Calculated degree of spin polarisation near the Fermi level and maximum atomic spin moment for crystals that contain cerium

For 7 crystals that contain cerium, we calculated the degree of spin polarisation near the Fermi level and maximum atomic spin moment with r2SCAN, using VASP 6.6.1. The results are given below. The crystal structures had been relaxed with PBE before these calculations. The mean atomic mass follows from the formula alone and does not depend on the calculations.

```
crystal     structure  degree of spin polarisation (%)  mean atomic mass (u)  max. spin moment of an atom (μB)
CeIn5Rh        P4/mmm                             29.3                   117                              0.93
CeY              R-3m                             39.7                   115                              1.00
Ce3Al        P6_3/mmc                             43.1                   112                              0.77
CeIn2As2        P-3m1                             74.4                   104                              1.16
CeTi2Sn2Sb       P4mm                             67.2                    99                              1.02
CeTi2Ge2Sb       P4mm                             59.1                    84                              1.03
CeAsS          P4/nmm                             86.1                    82                              0.71
```

Where the mean atomic mass is higher, the degree of spin polarisation near the Fermi level is usually lower. Compared with CeTi2Ge2Sb, CeIn2As2 has a higher mean atomic mass (104 u against 84 u) but a higher degree of spin polarisation near the Fermi level (74.4 % against 59.1 %), contrary to the trend. CeAsS has the highest degree of spin polarisation near the Fermi level in the table, and CeIn5Rh has the lowest degree of spin polarisation near the Fermi level.